## Calculated work function and density of states near the Fermi level, films with (001) faces

Below are work function and density of states near the Fermi level for 12 films with (001) faces. All numbers come from our own LDA calculations in SIESTA 5.4.2. We take structures that were relaxed beforehand with PBEsol, not with the method of these calculations.

```
crystal       crystal structure    film  work function (eV)  DOS within 0.2 eV of the Fermi level (states/eV per atom)
CoRh(001)                  P2/m  12.6 Å                 5.2                                                        1.7
FeCo(001)                  Imma   4.0 Å                 4.8                                                        0.8
WMo2(001)                  Fmmm  20.0 Å                 4.5                                                        0.7
TiNbN2(001)            I4_1/amd   8.6 Å                 3.1                                                        0.5
CoRuSi2(001)               P2_1   9.1 Å                 4.7                                                        0.5
NiGe(001)                  Pnma  11.5 Å                 4.5                                                        0.5
CoPdSi2(001)               P2_1  13.8 Å                 5.0                                                        0.4
CuAsS(001)                 Pnma  10.7 Å                 5.0                                                        0.4
Al9Rh2(001)              P2_1/c  13.0 Å                 4.3                                                        0.4
ZrN(001)              rock salt  13.7 Å                 2.4                                                        0.3
NiB(001)                   Cmcm  10.4 Å                 5.3                                                        0.3
Zn2Cu5(001)                C2/m   5.8 Å                 4.7                                                        0.3
```

We find no clear link between the work function and the density of states near the Fermi level for these crystals. The work function is largest for NiB(001) (5.3 eV) and smallest for ZrN(001) (2.4 eV).